Results for crystals that contain cobalt: Fermi velocity and volume per atom

SIESTA was used to calculate Fermi velocity and volume per atom at the WC level for 17 crystals that contain cobalt, and the table reports the values obtained.

\begin{tabular}{lrrr}
\hline
crystal & structure & mean Fermi velocity (×10⁵ m/s) & volume per atom (Å³) \\
\hline
CoSe & NiAs type & 3.046 & 14.53 \\
CoGe2 & I4/mmm & 4.682 & 14.07 \\
CoAg & P4/mmm & 2.808 & 13.89 \\
CoPt & P4/mmm & 3.810 & 13.03 \\
TiCo & CsCl type & 3.287 & 12.71 \\
CoSi2 & fluorite & 7.521 & 12.66 \\
FeCoNiPd & P2/m & 3.229 & 11.89 \\
FeCoNiPd & Pmmm & 3.500 & 11.85 \\
AlCo & CsCl type & 3.178 & 11.36 \\
CoCu3 & Imm2 & 2.995 & 11.12 \\
FeCo & Cmme & 2.813 & 10.99 \\
CoCu & CsCl type & 3.202 & 10.97 \\
CoCu & WC type & 3.141 & 10.94 \\
CoSi & P4/mmm & 3.871 & 10.54 \\
CoNi & R-3m & 3.483 & 10.42 \\
CoNi2 & P-3m1 & 3.140 & 10.41 \\
MnCo2 & CdI2 type & 2.857 & 10.07 \\
\hline
\end{tabular}

Fermi velocity ranges from 2.808 ×10⁵ m/s for CoAg to 7.521 ×10⁵ m/s for CoSi2. Volume per atom and Fermi velocity do not follow each other in any evident way here. TiCo and CoSi2 have nearly the same volume per atom (12.71 Å³ and 12.66 Å³) but clearly different Fermi velocities (3.287 ×10⁵ m/s and 7.521 ×10⁵ m/s).